Crystals that contain calcium: maximum zone-centre phonon frequency without LO shift and volume per atom

The table lists the maximum zone-centre phonon frequency without LO shift and volume per atom of 16 crystals that contain calcium, calculated with MACE-MPA-0 in MACE.

| crystal | structure | max. phonon at Γ, no LO shift (cm⁻¹) | volume per atom (Å³) |
|---|---|---|---|
| CaRh2 | cubic Laves | 239 | 18.261 |
| Ca3PbO | Pm-3m | 250 | 23.620 |
| CaLaAgTeO6 | F-43m | 688 | 14.355 |
| Ba3CaNb2O9 | P6_3/mmc | 808 | 16.188 |
| CaSnSe2 | R-3m | 181 | 27.884 |
| Ca2MgTe3 | Cc | 223 | 41.281 |
| Ca3VAs2C | P-6m2 | 307 | 21.875 |
| BaCaRu2O6 | Imm2 | 570 | 12.682 |
| Ca2RhO4 | Cmce | 602 | 12.780 |
| CaAlSi | P-6m2 | 435 | 22.362 |
| Ca2Zn5O7 | R3m | 540 | 13.978 |
| Ca2ScTaO6 | I4/m | 821 | 12.735 |
| SrCaHf2O6 | Fm-3m | 853 | 14.001 |
| SrCaHf2O6 | Pmm2 | 788 | 14.148 |
| Ca3TiO5 | I4/mcm | 809 | 13.654 |
| BaCaO2 | P4/mmm | 336 | 18.449 |

In most cases, a crystal with a higher maximum zone-centre phonon frequency without LO shift has a smaller volume per atom. The tendency does not hold for SrCaHf2O6 (Fm-3m) and BaCaRu2O6: SrCaHf2O6 (Fm-3m) has the higher maximum zone-centre phonon frequency without LO shift, 853 cm⁻¹ against 570 cm⁻¹, but a larger volume per atom, 14.001 Å³ against 12.682 Å³.

Compare Ba3CaNb2O9 and Ca2Zn5O7 as well. The maximum zone-centre phonon frequency without LO shift of Ba3CaNb2O9 (808 cm⁻¹) is higher than that of Ca2Zn5O7 (540 cm⁻¹), while the volume per atom of Ba3CaNb2O9 is larger, with 16.188 Å³ against 13.978 Å³. The 11 crystals that contain oxygen have a mean volume per atom of 15.145 Å³. For the others, the mean is 26.333 Å³. At the top of the range of volume per atom is Ca2MgTe3 with 41.281 Å³. At the bottom is BaCaRu2O6 with 12.682 Å³.